Minimum direct gap and electron affinity across films that contain germanium

Each row is one of 19 films that contain germanium, with its calculated minimum direct gap and electron affinity. The method was PBEsol, and the program was VASP.

```json
[
  {"crystal": "Ge5C(100)", "crystal structure": "I-4m2", "film": "5.6 Å, H-capped", "minimum direct gap (eV)": 0.17, "electron affinity (eV)": 3.78},
  {"crystal": "Si5Ge(100)", "crystal structure": "I-4m2", "film": "3.9 Å, H-capped", "minimum direct gap (eV)": 2.01, "electron affinity (eV)": 3.02},
  {"crystal": "TiGeO4(001)", "crystal structure": "P-42_1m", "film": "5.9 Å", "minimum direct gap (eV)": 2.87, "electron affinity (eV)": 5.10},
  {"crystal": "SiGe5(100)", "crystal structure": "Imm2", "film": "6.0 Å, H-capped", "minimum direct gap (eV)": 1.41, "electron affinity (eV)": 3.30},
  {"crystal": "BeGeAs2(11-20)", "crystal structure": "R3m", "film": "3.8 Å", "minimum direct gap (eV)": 1.29, "electron affinity (eV)": 4.47},
  {"crystal": "Si3Ge(010)", "crystal structure": "Pmn2_1", "film": "7.8 Å, H-capped", "minimum direct gap (eV)": 1.08, "electron affinity (eV)": 3.63},
  {"crystal": "Ge2TeSe(11-20)", "crystal structure": "R3m", "film": "4.0 Å", "minimum direct gap (eV)": 0.63, "electron affinity (eV)": 4.04},
  {"crystal": "Si2Ge2SbN3O2(100)", "crystal structure": "–", "film": "10 Å, Sb at the surface", "minimum direct gap (eV)": 1.09, "electron affinity (eV)": 3.45},
  {"crystal": "MgGeO3(001)", "crystal structure": "C2/c", "film": "7.6 Å", "minimum direct gap (eV)": 1.93, "electron affinity (eV)": 4.70},
  {"crystal": "GeSnTe2(010)", "crystal structure": "Cm", "film": "8.6 Å", "minimum direct gap (eV)": 0.56, "electron affinity (eV)": 4.06},
  {"crystal": "ZnGeO3(11-20)", "crystal structure": "R3c", "film": "10.1 Å", "minimum direct gap (eV)": 1.13, "electron affinity (eV)": 5.88},
  {"crystal": "GeSnTeSe(010)", "crystal structure": "Cm", "film": "4.2 Å", "minimum direct gap (eV)": 0.71, "electron affinity (eV)": 3.93},
  {"crystal": "Cu2GeSe3(010)", "crystal structure": "Cc", "film": "11.8 Å", "minimum direct gap (eV)": 0.27, "electron affinity (eV)": 4.75},
  {"crystal": "SiGeSn(001)", "crystal structure": "C2/m", "film": "10.6 Å, H-capped", "minimum direct gap (eV)": 0.83, "electron affinity (eV)": 3.86},
  {"crystal": "Sc2GeTe3Se(100)", "crystal structure": "Imm2", "film": "8.6 Å", "minimum direct gap (eV)": 0.57, "electron affinity (eV)": 4.24},
  {"crystal": "Si3Ge2C(11-20)", "crystal structure": "P3m1", "film": "3.6 Å", "minimum direct gap (eV)": 0.70, "electron affinity (eV)": 4.41},
  {"crystal": "Ge3Sn(10-10)", "crystal structure": "P-3m1", "film": "7.2 Å, H-capped", "minimum direct gap (eV)": 0.61, "electron affinity (eV)": 3.82},
  {"crystal": "GeSnS2(010)", "crystal structure": "Cm", "film": "7.7 Å", "minimum direct gap (eV)": 0.91, "electron affinity (eV)": 3.85},
  {"crystal": "SiGeP2(010)", "crystal structure": "Cm", "film": "3.5 Å", "minimum direct gap (eV)": 1.00, "electron affinity (eV)": 4.52}
]
```

Electron affinity and minimum direct gap show no clear relation in this table.